For 12 crystals that contain vanadium, net spin moments per atom were calculated with HSE06 in VASP. The table sums up what came out. We did not relax the structures in this step. That had already been done with rev-vdW-DF2. The mean atomic mass column is worked out from the formula and is not an output of the calculations.

```json
[
  {"crystal": "VGe2SbTe5", "structure": "P3m1", "net moment per atom (μB)": 0.222, "mean atomic mass (u)": 106},
  {"crystal": "V2Ge2Te5", "structure": "P-3m1", "net moment per atom (μB)": 0.453, "mean atomic mass (u)": 98},
  {"crystal": "VWSe4", "structure": "P-6m2", "net moment per atom (μB)": 0.167, "mean atomic mass (u)": 92},
  {"crystal": "HfVSe4", "structure": "C2/m", "net moment per atom (μB)": 0.203, "mean atomic mass (u)": 91},
  {"crystal": "VW3SeS7", "structure": "P3m1", "net moment per atom (μB)": 0.083, "mean atomic mass (u)": 75},
  {"crystal": "VSnSe2S2", "structure": "P-3m1", "net moment per atom (μB)": 0.167, "mean atomic mass (u)": 65},
  {"crystal": "VSn3SeS7", "structure": "P3m1", "net moment per atom (μB)": 0.084, "mean atomic mass (u)": 59},
  {"crystal": "Ti2VSe4S2", "structure": "P3m1", "net moment per atom (μB)": 0.116, "mean atomic mass (u)": 59},
  {"crystal": "ZrHfVS6", "structure": "P3m1", "net moment per atom (μB)": 0.111, "mean atomic mass (u)": 57},
  {"crystal": "VMo3SeS7", "structure": "P3m1", "net moment per atom (μB)": 0.086, "mean atomic mass (u)": 54},
  {"crystal": "V2Ge2O5", "structure": "P-3m1", "net moment per atom (μB)": 0.266, "mean atomic mass (u)": 36},
  {"crystal": "VClO", "structure": "Pmmn", "net moment per atom (μB)": 0.667, "mean atomic mass (u)": 34}
]
```

The net spin moment per atom is largest for VClO, at 0.667 μB, and smallest for VW3SeS7, at 0.083 μB. Knowing the mean atomic mass of a crystal here tells you little about its net spin moment per atom. Crystals that contain sulfur (6 of them) average 0.108 μB in net spin moment per atom, compared with 0.330 μB for the remainder.